This table gives calculated volume per atom, density and band gap for 12 crystals that contain arsenic. The calculations used r2SCAN+D3(BJ) and were run in VASP 6.6.1. Unlike the other columns, the mean atomic mass needs no calculation. The formula gives it.

```
crystal,volume per atom (Å³),density (g/cm³),mean atomic mass (u),band gap (eV)
CaSbAsO6 (P312),12.309,4.988,37,3.9
Mg2ZnAs2 (I4/mmm),22.632,3.872,53,0.0
AsS (C2/c),24.944,3.561,53,1.9
AsS (wurtzite),24.332,3.650,53,0.0
GaAlAs2 (R3m),22.517,4.545,62,1.4
MgGeAs2 (Pna2_1),24.338,4.209,62,1.3
Ga3AlAs4 (P-4m2),22.480,4.948,67,1.4
As2TeS2 (I4_1md),27.598,4.110,68,1.6
Cd2AsCl (P3m1),28.733,4.843,84,0.0
SbAsS2I2 (Pmc2_1),28.912,4.926,86,1.7
Ga5Sb3As2 (R3m),26.029,5.510,86,0.0
BaAs2 (P6/mmm),28.349,5.607,96,0.0
```

There is a clear tendency here. Where the volume per atom is larger, the mean atomic mass is usually higher too. The tendency does not hold for AsS (C2/c) and Ga3AlAs4. With 24.944 Å³, AsS (C2/c) has a larger volume per atom than Ga3AlAs4 (22.480 Å³), while its mean atomic mass, 53 u, is lower than that of Ga3AlAs4 (67 u). The largest volume per atom belongs to SbAsS2I2 (28.912 Å³), the smallest volume per atom to CaSbAsO6 (12.309 Å³).